Films with (001) faces that contain oxygen compared by work function, surface energy, density of states near the Fermi level and mean nearest-neighbour distance

For 19 films with (001) faces that contain oxygen, the work function, surface energy, density of states near the Fermi level and mean nearest-neighbour distance were calculated with PBE in VASP. The results are listed in the table below.

| crystal | crystal structure | film | work function (eV) | surface energy (J/m²) | DOS within 0.2 eV of the Fermi level (states/eV per atom) | mean nearest-neighbour distance (Å) |
|---|---|---|---|---|---|---|
| WO2(001) | P4_2/mnm | 6.8 Å | 4.01 | 1.54 | 0.169 | 1.942 |
| TaMoO4(001) | P2_1/c | 5.0 Å | 5.08 | 1.23 | 0.532 | 1.923 |
| TiWO4(001) | P2/c | 7.3 Å | 4.46 | 1.05 | 0.409 | 1.901 |
| RhRuO4(001) | P2_1/c | 5.1 Å | 5.37 | 1.21 | 0.466 | 1.891 |
| VO2(001) | rutile | 4.3 Å | 4.96 | 1.41 | 0.353 | 1.812 |
| IrO2(001) | rutile | 8.0 Å | 5.07 | 2.42 | 0.887 | 1.942 |
| BaAgO2(001) | Cmcm | 6.6 Å | 3.58 | 0.57 | 0.430 | 2.190 |
| RhO2(001) | rutile | 4.7 Å | 5.36 | 2.09 | 1.076 | 1.898 |
| Sr2VO4(001) | I4/mmm | 19.2 Å | 1.89 | 0.60 | 0.361 | 2.124 |
| MoO2(001) | P4_2/mnm | 4.8 Å | 3.23 | 1.34 | 0.331 | 1.882 |
| LiO2(001) | Pnnm | 6.6 Å | 4.85 | 0.36 | 0.797 | 1.569 |
| VMnO4(001) | P2_1/c | 9.8 Å | 5.37 | 0.81 | 0.295 | 1.812 |
| NiO(001) | rock salt | 6.3 Å | 4.37 | 0.63 | 0.832 | 2.075 |
| LiFeO2(001) | I4_1/amd | 4.2 Å | 4.85 | 0.52 | 0.313 | 2.021 |
| MnO(001) | rock salt | 6.7 Å | 3.13 | 0.51 | 0.322 | 2.223 |
| NdO(001) | rock salt | 5.0 Å | 2.42 | 0.72 | 1.566 | 2.421 |
| LiNiO2(001) | I4_1/amd | 6.3 Å | 4.97 | 1.17 | 0.529 | 1.940 |
| SrCuO2(001) | Cmcm | 6.0 Å | 3.42 | 0.88 | 0.727 | 2.048 |
| Sr2CrO4(001) | I4/mmm | 19.1 Å | 2.66 | 0.57 | 0.419 | 2.115 |

Sorted by density of states near the Fermi level, the crystals show no systematic order in surface energy. The density of states near the Fermi level ranges from 0.169 states/eV per atom for WO2(001) to 1.566 states/eV per atom for NdO(001).